Calculated shear modulus and elastic constant C33 for crystals of space group P-4m2

Calculated shear modulus and elastic constant C33 of 11 crystals of space group P-4m2. Method PET-OMat-S, program UPET 0.3.1. The mean atomic mass is not calculated but taken from the formula.

| crystal | shear modulus (GPa) | mean atomic mass (u) | C33 (GPa) |
|---|---|---|---|
| TiV3Mn8 | 59.48 | 53.3 | 264.1 |
| Mn3Co3Sn2 | 46.86 | 72.4 | 160.6 |
| Sc3Ta3Cd2 | 36.46 | 112.8 | 122.4 |
| Si3C | 75.67 | 24.1 | 216.1 |
| AgGaS2 | 22.66 | 60.4 | 94.7 |
| V2Cu3Ir3 | 81.43 | 108.6 | 317.4 |
| MnHgS2 | 15.14 | 79.9 | 62.5 |
| Si14GePb | 51.65 | 42.1 | 129.1 |
| Mg4TeSeS2 | 14.31 | 46.0 | 53.4 |
| MnAl2RePb2 | 40.57 | 118.3 | 120.0 |
| Mn4GaCo2Si | 103.96 | 54.4 | 271.5 |

Mn4GaCo2Si has the highest shear modulus (103.96 GPa), and Mg4TeSeS2 has the lowest shear modulus (14.31 GPa). Shear modulus and elastic constant C33 tend to rise together in this table. Against the trend, Si3C has a higher shear modulus than TiV3Mn8, 75.67 GPa against 59.48 GPa, while its elastic constant C33 of 216.1 GPa is lower than the 264.1 GPa of TiV3Mn8. For the 3 crystals that contain sulfur, the mean shear modulus is 17.37 GPa, compared with 62.01 GPa for the rest.